All entries in the table below, the electron affinity, band gap and surface energy of 11 films with (001) faces that contain oxygen, are results of calculations with r2SCAN performed in the unnamed code.

| crystal | crystal structure | film | electron affinity (eV) | band gap (eV) | surface energy (J/m²) |
|---|---|---|---|---|---|
| RuWO4(001) | P-42_1m | 11.3 Å | 5.351 | 0.373 | 1.8 |
| LaRhO3(001) | Pnma | 10.9 Å | 3.971 | 0.449 | 1.5 |
| SnO2(001) | Pbcn | 7.9 Å | 6.319 | 1.176 | 1.7 |
| GeO2(001) | rutile | 10.2 Å | 5.881 | 1.361 | 2.4 |
| In2MoO6(001) | P4_2/mnm | 9.6 Å | 3.152 | 1.910 | 1.3 |
| LuGaO3(001) | C2/m | 6.0 Å | 4.067 | 2.554 | 1.5 |
| Li2O(001) | Pnma | 11.7 Å | 0.860 | 3.110 | 0.7 |
| HfTiO4(001) | P2/c | 10.2 Å | 3.856 | 3.220 | 1.5 |
| TaInO4(001) | P2/c | 10.3 Å | 3.687 | 3.335 | 1.5 |
| TaGaO4(001) | P2/c | 5.0 Å | 3.889 | 3.425 | 1.4 |
| BaMoO4(001) | I4_1/a | 9.5 Å | 2.776 | 4.414 | 0.4 |

The band gap is largest for BaMoO4(001) (4.414 eV) and smallest for RuWO4(001) (0.373 eV). As a rule, crystals with a higher surface energy tend to have a smaller band gap, though the tendency is not strict. The tendency breaks down for TaInO4(001) and In2MoO6(001): TaInO4(001) has the higher surface energy of the two (1.5 J/m² against 1.3 J/m²), yet its band gap (3.335 eV) is larger than that of In2MoO6(001) (1.910 eV).